None of the numbers in this table were measured. They are the Debye temperature, lattice parameter c and Poisson's ratio of 11 crystals of the WC type, computed with SevenNet-l3i5 in SevenNet 0.13.0.

| crystal | elastic Debye temperature (K) | c (Å) | Poisson's ratio |
|---|---|---|---|
| ZrHf | 183 | 5.12 | 0.3897 |
| AuPt | 198 | 4.82 | 0.3953 |
| AgMo | 246 | 4.96 | 0.4047 |
| LiPd | 277 | 4.18 | 0.3446 |
| CuRh | 343 | 4.25 | 0.3602 |
| CoRh | 377 | 4.13 | 0.3232 |
| CoCu | 409 | 4.21 | 0.3474 |
| AlP | 451 | 3.17 | 0.3657 |
| MoN | 532 | 2.85 | 0.3646 |
| NbP | 578 | 3.38 | 0.2247 |
| TiN | 837 | 2.74 | 0.2550 |

Crystals with a larger lattice parameter c tend to have a lower Debye temperature. Compare AgMo and AuPt: the lattice parameter c is larger for AgMo (4.96 Å, against 4.82 Å), while the Debye temperature is higher (246 K, against 198 K). Of all the crystals in the table, ZrHf has the largest lattice parameter c, at 5.12 Å, and TiN has the smallest, at 2.74 Å.